Table of densities of states near the Fermi level for crystals of space group P-3m1

The table lists the densities of states near the Fermi level of 13 crystals of space group P-3m1, as calculated with LDA in FLEUR MaX-R8.1. Before these calculations, the structures were relaxed with rev-vdW-DF2. Values of mean atomic mass are taken from the formula and were not calculated.

```json
[
  {"crystal": "PdMoTe4", "mean atomic mass (u)": 118.8, "DOS within 0.2 eV of the Fermi level (states/eV per atom)": 0.66},
  {"crystal": "ReSnSe4", "mean atomic mass (u)": 103.5, "DOS within 0.2 eV of the Fermi level (states/eV per atom)": 0.59},
  {"crystal": "ZrTaTe4", "mean atomic mass (u)": 130.4, "DOS within 0.2 eV of the Fermi level (states/eV per atom)": 0.57},
  {"crystal": "Tl2HgC2", "mean atomic mass (u)": 126.7, "DOS within 0.2 eV of the Fermi level (states/eV per atom)": 0.54},
  {"crystal": "VSn2Se6", "mean atomic mass (u)": 84.7, "DOS within 0.2 eV of the Fermi level (states/eV per atom)": 0.41},
  {"crystal": "ZrVSe2S2", "mean atomic mass (u)": 60.7, "DOS within 0.2 eV of the Fermi level (states/eV per atom)": 0.41},
  {"crystal": "VPt2Se6", "mean atomic mass (u)": 101.7, "DOS within 0.2 eV of the Fermi level (states/eV per atom)": 0.40},
  {"crystal": "HfVSe2S2", "mean atomic mass (u)": 75.2, "DOS within 0.2 eV of the Fermi level (states/eV per atom)": 0.39},
  {"crystal": "Zr2SnTe6", "mean atomic mass (u)": 118.5, "DOS within 0.2 eV of the Fermi level (states/eV per atom)": 0.38},
  {"crystal": "ZrW2S6", "mean atomic mass (u)": 72.4, "DOS within 0.2 eV of the Fermi level (states/eV per atom)": 0.34},
  {"crystal": "Ga2Sn2S5", "mean atomic mass (u)": 59.7, "DOS within 0.2 eV of the Fermi level (states/eV per atom)": 0.19},
  {"crystal": "Ga2Ge2S5", "mean atomic mass (u)": 49.4, "DOS within 0.2 eV of the Fermi level (states/eV per atom)": 0.11},
  {"crystal": "Ga2Pb2S5", "mean atomic mass (u)": 79.3, "DOS within 0.2 eV of the Fermi level (states/eV per atom)": 0.09}
]
```

In general, the mean atomic mass is higher where the density of states near the Fermi level is higher. Not all crystals follow this pattern. For ZrVSe2S2, the density of states near the Fermi level is 0.41 states/eV per atom and thus higher than the 0.38 states/eV per atom of Zr2SnTe6, while the mean atomic mass of ZrVSe2S2 (60.7 u) is lower than that of Zr2SnTe6 (118.5 u). Another exception is found for PdMoTe4 and ZrTaTe4. Although PdMoTe4 has the higher density of states near the Fermi level (0.66 states/eV per atom against 0.57 states/eV per atom), its mean atomic mass of 118.8 u is lower than that of ZrTaTe4 (130.4 u).